# Crystals of space group I4_1/amd: density and mean nearest-neighbour distance

Using UPET and the PET-OMAD-S method, we computed the density and mean nearest-neighbour distance for 11 crystals of space group I4_1/amd, and the table gathers them in one place. The mean atomic mass was not computed in the calculations but derived from the formula.

```
crystal  density (g/cm³)  mean nearest-neighbour distance (Å)  mean atomic mass (u)
PdPt               17.02                                2.747                150.75
TaAlO4              7.10                                1.782                 45.32
AuF                 9.72                                2.067                107.98
NbBO4               5.25                                1.564                 27.95
TaBO4               8.01                                1.565                 42.63
Ta2N               15.89                                2.104                125.30
Ge                  6.58                                2.651                 72.63
AgPt               16.02                                2.796                151.48
TaInO4              8.15                                2.002                 59.96
AlSb                5.55                                2.863                 74.37
TaGaO4              7.90                                1.844                 52.44
```

There is a general tendency in the table for a larger mean nearest-neighbour distance to go along with a higher mean atomic mass. Compare Ge and AuF: the mean nearest-neighbour distance is larger for Ge (2.651 Å, against 2.067 Å), while the mean atomic mass is lower (72.63 u, against 107.98 u). Of all the crystals in the table, AlSb has the largest mean nearest-neighbour distance, at 2.863 Å, and NbBO4 has the smallest, at 1.564 Å.